# Computed surface energy, electron affinity and ionisation energy of selected films with (010) faces

The table below lists the surface energy, electron affinity and ionisation energy of 13 films with (010) faces, calculated with PBEsol in VASP.

```
crystal,crystal structure,film,surface energy (J/m²),electron affinity (eV),ionisation energy (eV)
GeSnTeSe(010),Cm,4.2 Å,0.246,3.93,4.55
LiInF4(010),Pbcn,5.9 Å,0.406,4.58,9.23
CaPbF4(010),P2_1/m,7.5 Å,0.419,1.95,6.65
SiC(010),Cm,5.8 Å,0.446,4.70,4.77
In3SbAsP(010),Imm2,6.5 Å,0.557,4.59,4.70
Ga4InSb2As3(010),Cm,6.3 Å,0.608,4.72,4.83
SrF2(010),Pnma,5.7 Å,0.647,1.24,7.42
AlGaInP3(010),Cm,7.9 Å,0.815,4.19,5.47
MgZnO2(010),Pmc2_1,11.2 Å,1.317,3.49,5.20
Li2FeCoO4(010),C2/m,5.6 Å,1.670,4.63,4.74
MgGeN2(010),Pna2_1,6.6 Å,1.792,3.44,5.46
AlGaInN3(010),Cm,6.5 Å,1.818,4.30,5.55
HfO2(010),P2_12_12,10.3 Å,2.951,1.73,4.24
```

The ionisation energy ranges from 4.24 eV for HfO2(010) to 9.23 eV for LiInF4(010). In this table, the electron affinity and the ionisation energy show no clear relation to each other. The 3 crystals that contain fluorine have a mean ionisation energy of 7.77 eV, and the others one of 4.95 eV. Although their electron affinities are close (4.58 eV for LiInF4(010), 4.59 eV for In3SbAsP(010)), the ionisation energies of LiInF4(010) and In3SbAsP(010) differ clearly: 9.23 eV against 4.70 eV.